**Change in volume per atom, distance to the site's neighbours and substitution energy of point defects in crystals that contain aluminium from calculation**

The change in volume per atom, distance to the site's neighbours and substitution energy in this table belong to 7 point defects in crystals that contain aluminium and result from calculations with PBE in VASP.

<table>
<tr><th>crystal</th><th>crystal structure</th><th>defect</th><th>change in volume (%)</th><th>mean distance to neighbours (Å)</th><th>substitution energy (eV)</th></tr>
<tr><td>Al2GaN3</td><td>Cm</td><td>Si-doped, cell of 24 atoms</td><td>0.7</td><td>1.80</td><td>2.776</td></tr>
<tr><td>LaYAlGaO6</td><td>R3</td><td>Cd-doped, cell of 40 atoms</td><td>5.1</td><td>2.20</td><td>7.663</td></tr>
<tr><td>Al3GaInN5</td><td>R3m</td><td>Pb-doped, cell of 40 atoms</td><td>1.1</td><td>2.24</td><td>2.403</td></tr>
<tr><td>Al6SbAs4P</td><td>Cm</td><td>Ge-doped, cell of 24 atoms</td><td>0.6</td><td>2.58</td><td>1.412</td></tr>
<tr><td>CaAl2</td><td>cubic Laves</td><td>Zn-doped, cell of 24 atoms</td><td>-0.4</td><td>2.82</td><td>0.211</td></tr>
<tr><td>AlAg</td><td>P2/m</td><td>Pd-doped, cell of 32 atoms</td><td>-0.6</td><td>2.88</td><td>-0.674</td></tr>
<tr><td>Ta2Al5Ag</td><td>P4/mmm</td><td>Pb-doped, cell of 32 atoms</td><td>1.1</td><td>2.92</td><td>-0.094</td></tr>
</table>

You can see a tendency for the substitution energy to be higher where the change in volume per atom is larger. Compare Pb-doped Ta2Al5Ag and Ge-doped Al6SbAs4P: the change in volume per atom is 1.1 % for Pb-doped Ta2Al5Ag and 0.6 % for Ge-doped Al6SbAs4P, while the substitution energy is -0.094 eV and 1.412 eV. So Pb-doped Ta2Al5Ag has the larger change in volume per atom but a lower substitution energy.